Calculations with r2SCAN in VASP 6.6.1 provided the minimum direct gap, density and volume per atom of 9 crystals that contain aluminium, which are presented in the following table. The mean atomic mass requires no calculation of the kind reported here, since it is fixed by the chemical formula.

| crystal | structure | mean atomic mass (u) | minimum direct gap (eV) | density (g/cm³) | volume per atom (Å³) |
|---|---|---|---|---|---|
| Al5InP6 | C222 | 36.3 | 2.0 | 2.837 | 21.25 |
| Al4CN2O | I-42m | 20.5 | 3.0 | 3.159 | 10.77 |
| NaMgAlSe3 | C2/c | 51.9 | 1.9 | 3.530 | 24.40 |
| Al4Cu2AsPSe4 | C222 | 54.7 | 1.2 | 4.207 | 21.60 |
| AlSbPN | R3m | 48.4 | 1.0 | 4.372 | 18.39 |
| AlGaBN3 | P3m1 | 24.9 | 3.8 | 4.456 | 9.29 |
| Al3In2SbAs4 | Cm | 73.2 | 0.7 | 4.660 | 26.09 |
| InAlSb2 | P-4m2 | 96.3 | 0.9 | 4.965 | 32.22 |
| Y2ScAlN4 | Cm | 38.2 | 1.6 | 5.050 | 12.57 |

With a minimum direct gap of 3.8 eV, AlGaBN3 stands at the top of the set. Al3In2SbAs4 stands at the bottom, with 0.7 eV. The data suggest an inverse tendency: where the minimum direct gap is larger, the mean atomic mass is usually lower.

NaMgAlSe3 and AlSbPN go against this tendency. NaMgAlSe3 has the larger minimum direct gap of the two (1.9 eV against 1.0 eV). Yet its mean atomic mass is higher: 51.9 u against 48.4 u. The mean minimum direct gap is 0.9 eV for the 3 entries that contain antimony and 2.2 eV for all other entries.